Calculated Young's modulus, density and bulk modulus of crystals that contain niobium

We calculate the Young's modulus, density and bulk modulus of 9 crystals that contain niobium. We use PBEsol and run the calculations in the unnamed plane-wave code. The table below shows the results.

```
crystal	structure	Young's modulus (GPa)	density (g/cm³)	bulk modulus (GPa)
HfNbSi	Ima2	288.85	9.763	174
TaNbC2	P-4m2	203.48	8.969	228
HfTi2Nb3N6	C2/m	418.15	8.568	307
TaNbO4	Cmmm	270.89	8.013	260
ZrNbSi	P3m1	94.48	6.235	128
Nb2Si2C3	I4/mmm	270.59	5.905	218
TaNbAl6	C2/m	260.55	5.791	136
NbSi2	P6/mmm	133.77	5.716	167
NbGaF6	R-3	2.67	2.573	2
```

HfTi2Nb3N6 has the highest bulk modulus in the table, at 307 GPa. NbGaF6 has the lowest, at 2 GPa. The Young's modulus and the bulk modulus tend to rise together. A higher Young's modulus usually goes with a higher bulk modulus. An exception is HfNbSi against TaNbC2. Its Young's modulus is higher (288.85 GPa against 203.48 GPa), yet its bulk modulus is lower (174 GPa against 228 GPa).